## Data for elemental crystals: calculated mean nearest-neighbour distance, density and elastic constant C13

Listed here are 9 elemental crystals with their mean nearest-neighbour distance, density and elastic constant C13. These are calculated values, obtained with PBE in VASP, not measurements.

```
crystal,structure,mean nearest-neighbour distance (Å),density (g/cm³),C13 (GPa)
Li,hcp,3.052,0.571,5
Te,P3_121,2.891,6.044,20
Te,P3_221,2.891,6.045,20
Sc,hcp,3.215,3.029,28
Cd,R-3m,3.032,7.896,30
Nb,P6/mmm,2.679,8.372,91
Au,I4/mmm,2.927,18.239,135
Tc,hcp,2.713,11.285,188
Ir,hcp,2.737,21.891,234
```

As a rule, crystals with a higher elastic constant C13 also have a higher density, though the tendency is not strict. One exception is Sc. Its elastic constant C13 is higher than that of Te (P3_221) (28 GPa against 20 GPa), yet its density is lower (3.029 g/cm³ against 6.045 g/cm³). The highest elastic constant C13 in the table belongs to Ir (234 GPa). The lowest elastic constant C13 belongs to Li (5 GPa).